For 7 crystals that contain carbon, the mean nearest-neighbour distance and band gap were calculated with RPBE+D3 in GPAW 26.7.0 and are given below. No calculation is involved in the mean atomic mass. It is fixed by the formula.

<table>
<tr><th>crystal</th><th>structure</th><th>mean nearest-neighbour distance (Å)</th><th>band gap (eV)</th><th>mean atomic mass (u)</th></tr>
<tr><td>SiSnC2</td><td>P3m1</td><td>1.9661</td><td>1.656</td><td>42.7</td></tr>
<tr><td>SiC</td><td>zinc blende</td><td>1.8969</td><td>1.376</td><td>20.0</td></tr>
<tr><td>SiSnC2</td><td>R3m</td><td>1.9621</td><td>0.975</td><td>42.7</td></tr>
<tr><td>Si2SnC3</td><td>P3m1</td><td>1.8391</td><td>0.543</td><td>35.2</td></tr>
<tr><td>SiC</td><td>Cm</td><td>1.7526</td><td>0.000</td><td>20.0</td></tr>
<tr><td>SiC</td><td>NiAs type</td><td>2.0389</td><td>0.000</td><td>20.0</td></tr>
<tr><td>SiC</td><td>WC type</td><td>2.0912</td><td>0.000</td><td>20.0</td></tr>
</table>

Crystals that contain tin, 3 in total, average 1.058 eV in band gap. The remaining crystals average 0.344 eV. Across the table, mean atomic mass and band gap largely rise together. The trend does not hold for Si2SnC3 compared with SiC (zinc blende). With a mean atomic mass of 35.2 u against 20.0 u, Si2SnC3 still has the smaller band gap, 0.543 eV against 1.376 eV. Measured band gaps are usually larger than those from RPBE+D3.